What follows are the calculated mean nearest-neighbour distance and minimum direct gap of 15 crystals that contain nitrogen. The method was r2SCAN+D3(BJ), and the program was VASP.

| crystal | structure | mean nearest-neighbour distance (Å) | minimum direct gap (eV) |
|---|---|---|---|
| H4C4NO | C2/c | 1.119 | 2.82 |
| H4CSN2 | Pnma | 1.142 | 3.71 |
| TeH4CN2 | P2_12_12 | 1.190 | 2.34 |
| AlB6N7 | Fmm2 | 1.461 | 4.24 |
| B6PN5 | Amm2 | 1.480 | 1.22 |
| Al3B5N8 | Amm2 | 1.507 | 3.09 |
| AlB3N4 | P-6m2 | 1.556 | 3.07 |
| GaB3AsN3 | Pmm2 | 1.559 | 1.16 |
| B3PN2 | Amm2 | 1.561 | 1.18 |
| InB4As2N3 | Cm | 1.614 | 1.12 |
| AlB3As2N2 | Imm2 | 1.760 | 1.18 |
| InBN2 | P-4m2 | 1.779 | 1.15 |
| MgGeN2 | P3m1 | 1.876 | 0.63 |
| Cu3N | ReO3 type | 1.888 | 0.81 |
| Mg2ZnN2 | I4/mmm | 1.953 | 0.76 |

The mean nearest-neighbour distance is largest for Mg2ZnN2 (1.953 Å) and smallest for H4C4NO (1.119 Å). The minimum direct gap and the mean nearest-neighbour distance mostly pull in opposite directions. A larger minimum direct gap usually comes with a smaller mean nearest-neighbour distance. Compare AlB6N7 with H4C4NO. The minimum direct gap is 4.24 eV for AlB6N7 and 2.82 eV for H4C4NO. The mean nearest-neighbour distance is 1.461 Å for AlB6N7 and 1.119 Å for H4C4NO. So AlB6N7 has the larger minimum direct gap but the larger mean nearest-neighbour distance.